Ionisation energy and effective hole mass of single layers that contain selenium

6 single layers that contain selenium, ionisation energy and effective hole mass. All values calculated with LDA in CP2K. The crystal structures were relaxed beforehand with PBE+D3(BJ).

| crystal | ionisation energy (eV) | hole mass (mₑ) |
|---|---|---|
| As2Se3 | 5.1 | 0.4 |
| MoSe2 | 5.4 | 0.6 |
| GaSe | 5.9 | 3.0 |
| Sb2Se3 | 5.3 | 0.6 |
| ZnCd3Se4 | 6.2 | 0.6 |
| BiSbTe2Se | 5.3 | 0.3 |

Crystals with a higher ionisation energy mostly have a larger effective hole mass as well. Compare ZnCd3Se4 and GaSe: ionisation energy 6.2 eV against 5.9 eV, effective hole mass 0.6 mₑ against 3.0 mₑ. Here the higher ionisation energy comes with an effective hole mass that is smaller. ZnCd3Se4 has the highest ionisation energy in the table (6.2 eV), As2Se3 the lowest (5.1 eV).